**Crystals that contain silver: density, volume per atom and density of states near the Fermi level**

The table lists the density, volume per atom and density of states near the Fermi level of 8 crystals that contain silver. All values were calculated with PBEsol in the unnamed code.

| crystal | structure | density (g/cm³) | volume per atom (Å³) | DOS within 0.2 eV of the Fermi level (states/eV per atom) |
|---|---|---|---|---|
| AlNi2AgTe4 | I-42m | 6.15 | 25.7 | 0.64 |
| Mg6AgSb | Amm2 | 3.63 | 21.5 | 0.37 |
| Ag5NCl2 | R-3m | 6.97 | 18.6 | 0.26 |
| InAg5 | R32 | 10.45 | 17.3 | 0.27 |
| TiCuAgRu | P4mm | 9.32 | 14.3 | 0.33 |
| AlCu2Ag | F-43m | 8.08 | 13.5 | 0.27 |
| Al2Co3Ag3 | Fmmm | 8.57 | 13.4 | 0.97 |
| CuAgN | P-6m2 | 7.80 | 13.2 | 0.40 |

Within this set, the density of states near the Fermi level does not follow the density in any evident way.